**Crystals of three elements, calculated density, volume per atom and minimum direct gap**

Below are the calculated density, volume per atom and minimum direct gap of 7 crystals of three elements. All values were obtained with SCAN in VASP.

```
crystal,structure,density (g/cm³),volume per atom (Å³),minimum direct gap (eV)
Pb2TeS,P3m1,7.591,31.4,1.1
In6WO12,R-3,7.558,12.3,2.7
Cs2SnI6,Fm-3m,4.660,45.4,0.4
Al3InSb4,P-4m2,4.632,30.6,1.2
ZrTiO4,I-4m2,4.369,12.9,2.9
GaBP2,P-4m2,3.804,15.6,1.0
Ca3AsCl3,Pm-3m,2.664,26.9,2.2
```

Of the crystals listed, Cs2SnI6 has the largest volume per atom (45.4 Å³) and In6WO12 the smallest volume per atom (12.3 Å³). In most cases, a larger volume per atom goes with a smaller minimum direct gap. The tendency does not hold for Al3InSb4 and GaBP2. Although Al3InSb4 has the larger volume per atom, 30.6 Å³ compared with 15.6 Å³, its minimum direct gap of 1.2 eV is larger than the 1.0 eV of GaBP2.